# Crystals that contain germanium compared by effective electron mass and mean nearest-neighbour distance

For 10 crystals that contain germanium, the effective electron mass and mean nearest-neighbour distance were calculated with VASP 6.6.1 at the revTPSS level and are given in the table.

```
crystal             electron mass (mₑ)  mean nearest-neighbour distance (Å)
Ti2PdPtSiGe (Pmm2)                1.17                                 2.53
Nb2Co2SiGe (P-4m2)                0.24                                 2.42
HfGeO4 (R-3m)                     0.35                                 2.12
TiGe2SnO6 (P4/mmm)                0.27                                 2.10
HfGeO4 (P-42_1m)                  0.38                                 1.95
HfSi2GeO8 (Pmmm)                  0.44                                 1.85
HfGeO4 (I4_1/amd)                 0.43                                 1.81
Ge2SnO6 (C2/c)                    0.32                                 1.79
Si3GeO8 (C2/m)                    0.41                                 1.78
GeO2 (P6_222)                     0.39                                 1.74
```

The values show no clear connection between effective electron mass and mean nearest-neighbour distance. The effective electron mass ranges from 0.24 mₑ for Nb2Co2SiGe to 1.17 mₑ for Ti2PdPtSiGe.